## Density and mean nearest-neighbour distance for a set of crystals that contain bismuth

Below, 9 crystals that contain bismuth are listed together with their density and mean nearest-neighbour distance. All values were computed in the unnamed plane-wave code with PBEsol.

```
crystal	structure	density (g/cm³)	mean nearest-neighbour distance (Å)
In2BiSb	P4mm	8.19	3.045
GeBi2Te2Se2	R-3m	7.76	2.921
AgBiS2	R-3m	7.45	2.745
MgBi2O6	Pmn2_1	7.43	2.087
AlGaBi2	R3m	6.70	2.744
InBiS2	P2_1/m	6.36	2.633
Li8Ag4BiSb3	P-43m	6.16	2.826
CaBiCN	R3m	4.95	1.762
K3Na3Bi2	P-6m2	3.34	3.387
```

Neither a rising nor a falling trend of the density with the mean nearest-neighbour distance can be identified in these data. The mean nearest-neighbour distance ranges from 1.762 Å for CaBiCN to 3.387 Å for K3Na3Bi2.